## Results on volume per atom and formation energy for crystals that contain scandium

Listed below are the volume per atom and formation energy of 10 crystals that contain scandium. All values are calculated, with PET-OMAD-S as the method and UPET as the program.

```
crystal      structure  volume per atom (Å³)  formation energy (eV/atom)
ScIn3N4          Pm-3m                 12.27                      -0.360
ScInN2        I4_1/amd                 11.90                      -0.913
LuScN2            C2/m                 11.92                      -1.842
Sc2AsN              Cm                 18.92                      -1.383
Sc3GaN4         P6_3mc                 12.63                      -1.528
Sc3InN4           Pmmm                 11.51                      -1.499
YScAl2N4        P4/mmm                 10.93                      -1.344
Sc5GaN6           C2/m                 10.87                      -1.756
YScAl2Ga4N8      I-4m2                 12.25                      -0.978
Y2Sc3N5         I4/mmm                 12.50                      -1.940
```

The highest formation energy in the table belongs to ScIn3N4 (-0.360 eV/atom), the lowest to Y2Sc3N5 (-1.940 eV/atom). A comparison of volume per atom and formation energy across the table reveals no clear trend.